The table lists the band gap and effective hole mass of 7 crystals that contain silicon, calculated with AM05 in SIESTA. Before these calculations, the structures were relaxed with a different method, r2SCAN. The mean atomic mass is taken from the formula, so it is not an output of the calculations. Some of the crystals considered here exist only on paper, and the calculations do not show whether all of them can be made.

| crystal | band gap (eV) | mean atomic mass (u) | hole mass (mₑ) |
|---|---|---|---|
| ZnSiCl6 (P3) | 1.793 | 38.3 | 3.7 |
| Si4Ge5Sn (I-4) | 0.632 | 59.4 | 0.1 |
| SnSiO4 (P2_1) | 2.449 | 35.1 | 4.5 |
| Si2GePbO8 (P3m1) | 0.716 | 38.7 | 2.1 |
| HfTi2SiC4 (P3m1) | 0.669 | 43.8 | 1.3 |
| ZrSi2GeO8 (P3m1) | 4.601 | 29.0 | 1.9 |
| TiSi2GeO8 (P3m1) | 4.354 | 25.4 | 1.8 |

The mean atomic mass and the band gap tend to move in opposite directions: a higher mean atomic mass usually goes with a smaller band gap. ZrSi2GeO8 goes against this tendency: its mean atomic mass is higher than that of TiSi2GeO8 (29.0 u against 25.4 u), yet its band gap is larger (4.601 eV against 4.354 eV). On average, the band gap is 3.030 eV for the 4 crystals that contain oxygen and 1.031 eV for the rest.